**Survey of films that contain tellurium: minimum direct gap, ionisation energy and electron affinity**

For 9 films that contain tellurium, the minimum direct gap, ionisation energy and electron affinity were calculated with WC, using GPAW 26.7.0. The table collects the results. All calculations start from structures that had been relaxed with r2SCAN.

```
crystal	crystal structure	film	minimum direct gap (eV)	ionisation energy (eV)	electron affinity (eV)
CdSiTeC(11-20)	R3m	5.8 Å	0.85	5.188	4.47
Cd3TeSeS(100)	Imm2	8.7 Å	1.14	5.440	4.30
GeSnTeSe(11-20)	R3m	6.3 Å	0.86	4.854	4.25
HgZnTe2(11-20)	R3m	11.1 Å	0.90	5.020	4.12
MgHgTeSe(11-20)	R3m	8.9 Å	1.47	5.513	4.04
Zn4TeSe2S(100)	I-42m	8.5 Å	0.70	4.558	3.96
Cd2TeSe(100)	P4/nmm	8.3 Å	0.98	4.856	3.88
TiRuTe(110)	half-Heusler	10.7 Å	0.26	4.085	3.83
ZnCdTeSe(11-20)	R3m	4.3 Å	2.08	5.599	3.52
```

- Crystals with a higher ionisation energy mostly have a larger minimum direct gap as well.
- CdSiTeC(11-20) and Cd2TeSe(100) go against the tendency. With 5.188 eV against 4.856 eV, the ionisation energy of CdSiTeC(11-20) is higher, while its minimum direct gap, 0.85 eV, is smaller than that of Cd2TeSe(100), 0.98 eV.
- The minimum direct gap ranges from 0.26 eV for TiRuTe(110) to 2.08 eV for ZnCdTeSe(11-20).
- Among the 6 crystals that contain selenium, the mean minimum direct gap is 1.21 eV. The other crystals give a mean of 0.67 eV.